### Films that contain carbon: work function and density of states near the Fermi level

Data: work function and density of states near the Fermi level of 11 films that contain carbon, each value calculated in GPAW with LDA. Before these calculations, the structures were relaxed with PBE.

| crystal | crystal structure | film | work function (eV) | DOS within 0.2 eV of the Fermi level (states/eV per atom) |
|---|---|---|---|---|
| Nb3WC2(10-10) | – | 11 Å, W at the surface | 4.346 | 0.62 |
| TiNb3C2(10-10) | – | 11 Å, Ti at the surface | 3.198 | 0.83 |
| Ta2NbC3(001) | Immm | 4.8 Å | 4.554 | 0.73 |
| TiC(110) | rock salt | 12.3 Å | 4.247 | 0.37 |
| Hf2TiCN2(001) | I4/mmm | 20.6 Å | 2.850 | 0.28 |
| Si3GeSn2C4(11-20) | P3m1 | 6.9 Å | 4.572 | 0.20 |
| TaVC2(10-10) | R-3m | 4.4 Å | 4.746 | 0.61 |
| HfNbC2(010) | Pmmn | 9.1 Å | 4.041 | 0.23 |
| ZrHfC2(110) | P4/mmm | 9.4 Å | 4.294 | 0.18 |
| MoC(11-20) | – | 7 Å, C at the surface | 4.561 | 0.47 |
| TaNb2C3(001) | I4/mmm | 13.4 Å | 4.022 | 0.33 |

Highest value of work function: TaVC2(10-10), 4.746 eV. Lowest value: Hf2TiCN2(001), 2.850 eV. The density of states near the Fermi level does not follow the work function in any evident way in this table. The work function is almost equal for Ta2NbC3(001) and Si3GeSn2C4(11-20), at 4.554 eV and 4.572 eV. Their density of states near the Fermi level differs clearly: 0.73 states/eV per atom against 0.20 states/eV per atom.